# Table: outward shift of the neighbours and maximum shift of a host atom of point defects in crystals that contain germanium

Below are outward shift of the neighbours and maximum shift of a host atom of 18 point defects in crystals that contain germanium. All values come from GFN1-xTB calculations run in tblite 0.8.0.

```
crystal    crystal structure                                                                      defect  mean outward shift of neighbours (Å)  max. shift of a host atom (Å)
Si3Ge5Sn2               Imm2                           Ge-on-Si antisite (site 1 of 2), cell of 30 atoms                                 0.029                          0.031
Si2Ge9Sn                P3m1                           Sn-on-Ge antisite (site 5 of 9), cell of 36 atoms                                 0.153                          0.163
SiGe4Sn                   Cm                 Ge-on-Sn antisite (next to 2 Ge and 2 Si), cell of 36 atoms                                -0.157                          0.179
SiGe2                   P3m1                           Ge-on-Si antisite (site 1 of 2), cell of 24 atoms                                 0.029                          0.035
Si2Ge3Sn               I-4m2  Sn-on-Si antisite, +1% biaxial strain in the (001) plane, cell of 54 atoms                                 0.173                          0.188
SiGe5Sn2                 R3m                                  Ge vacancy (site 1 of 5), cell of 31 atoms                                -0.492                          1.539
Si5GeN8                   Pm                           Ge-on-Si antisite (site 2 of 5), cell of 42 atoms                                 0.114                          0.136
Si14GeSn                Amm2                                  Si vacancy (site 1 of 7), cell of 31 atoms                                -0.411                          1.238
Ge5Sn3                   R3m                                  Sn vacancy (site 1 of 3), cell of 31 atoms                                -0.293                          0.446
Si5Ge3Sn2                 Cm                                  Si vacancy (site 1 of 5), cell of 29 atoms                                -0.455                          1.788
SiGe3                     Cm                                  Ge vacancy (site 3 of 9), cell of 35 atoms                                -0.070                          0.224
Si6Ge5C                 P3m1                                  Si vacancy (site 6 of 6), cell of 35 atoms                                 0.260                          0.260
Si4Ge4SnC                 Cm                                  Ge vacancy (site 1 of 4), cell of 29 atoms                                -0.551                          0.887
Si2GeC                 P-4m2                                          C-on-Ge antisite, cell of 32 atoms                                -0.351                          0.351
SiGeSn2                P-4m2       Ge vacancy, +0.5% biaxial strain in the (001) plane, cell of 31 atoms                                -0.719                          0.720
Ge2Sn                   P3m1                        Ge vacancy (next to 1 Ge and 3 Sn), cell of 23 atoms                                -0.358                          0.597
Ge5Sn                   P2/m                                  Ge vacancy (site 1 of 5), cell of 23 atoms                                -0.522                          2.072
Si5GeSn2                Amm2                                         Sn-on-Ge antisite, cell of 32 atoms                                 0.147                          0.160
```

The maximum shift of a host atom ranges from 0.031 Å for the Ge-on-Si antisite in Si3Ge5Sn2 to 2.072 Å for the Ge vacancy in Ge5Sn. In most cases a larger maximum shift of a host atom comes with a smaller outward shift of the neighbours. Not every pair follows this. For the Si vacancy in Si6Ge5C the maximum shift of a host atom is 0.260 Å, for the Ge-on-Si antisite in Si3Ge5Sn2 it is 0.031 Å, yet the outward shift of the neighbours of the Si vacancy in Si6Ge5C, at 0.260 Å, is larger than the 0.029 Å of the Ge-on-Si antisite in Si3Ge5Sn2. The Sn-on-Si antisite in Si2Ge3Sn against the Ge-on-Si antisite in SiGe2 breaks the tendency too. The maximum shift of a host atom of the Sn-on-Si antisite in Si2Ge3Sn is larger (0.188 Å vs. 0.035 Å), but its outward shift of the neighbours, 0.173 Å, is larger than the 0.029 Å of the Ge-on-Si antisite in SiGe2. The 13 crystals that contain tin have a mean maximum shift of a host atom of 0.770 Å. The others average 0.201 Å.